## The densities of crystals that contain platinum

This table collects calculated densities for 8 crystals that contain platinum. The calculations were carried out in VASP with PBE. The mean atomic mass in the table is not a calculated result, as it follows directly from the chemical formula.

```
crystal,structure,mean atomic mass (u),density (g/cm³)
InPtB4,P4/mmm,58.86,6.35
Fe5Pt,P-6m2,79.05,10.83
NiPt3Si4,P4mm,94.53,11.10
Nb2PtSe5,P3m1,96.97,6.69
Pd4Pt,P4/mmm,124.15,8.57
ScPt3B,Pm-3m,128.20,13.82
LaPt3P,P4/nmm,151.02,13.40
Au7Pt9,Fmm2,195.91,19.72
```

The data suggest that the mean atomic mass tends to increase with the density, even if not every crystal follows this. One exception concerns Fe5Pt and Nb2PtSe5. The density is higher for Fe5Pt (10.83 g/cm³) than for Nb2PtSe5 (6.69 g/cm³), while the mean atomic mass of Fe5Pt, at 79.05 u, is lower than that of Nb2PtSe5, at 96.97 u. The lower density of Nb2PtSe5 compared with Fe5Pt, despite its heavier atoms, is explained by the space they occupy: the volume per atom is 24.1 Å³ for Nb2PtSe5 and 12.1 Å³ for Fe5Pt. Since density is mean atomic mass over volume per atom, the larger volume more than offsets the extra mass. Of the crystals in the table, Au7Pt9 has the highest density (19.72 g/cm³) and InPtB4 has the lowest density (6.35 g/cm³).